**Films with (001) faces that contain silicon: surface energy and mean nearest-neighbour distance**

For 7 films with (001) faces that contain silicon, the table gives the surface energy and mean nearest-neighbour distance as calculated with PET-OMat-S in UPET 0.3.1.

```
crystal       crystal structure    film  surface energy (J/m²)  mean nearest-neighbour distance (Å)
FeSiO3(001)                C2/c   5.0 Å                    0.9                               1.7219
SiC(001)              rock salt  16.2 Å                    1.2                               2.0173
NiSi(001)                  Pnma  11.3 Å                    1.8                               2.2832
CoNiSi4(001)               C2/m   6.4 Å                    1.6                               2.3047
MnSi(001)                 P2_13   9.0 Å                    2.1                               2.3370
TiPtSi(001)                Pnma   7.4 Å                    2.1                               2.4856
Re2Si(001)               I4/mmm   9.5 Å                    4.0                               2.5129
```

Highest value of surface energy: Re2Si(001), 4.0 J/m². Lowest value: FeSiO3(001), 0.9 J/m². In most cases, a crystal whose mean nearest-neighbour distance is larger also has a higher surface energy. Compare CoNiSi4(001) with NiSi(001): the mean nearest-neighbour distance is 2.3047 Å and 2.2832 Å, so CoNiSi4(001) has the larger mean nearest-neighbour distance. The surface energy of CoNiSi4(001) (1.6 J/m²) is nevertheless lower than that of NiSi(001) (1.8 J/m²). Compare TiPtSi(001) and Re2Si(001): mean nearest-neighbour distance 2.4856 Å and 2.5129 Å, surface energy 2.1 J/m² and 4.0 J/m². The first pair is close, the second is not.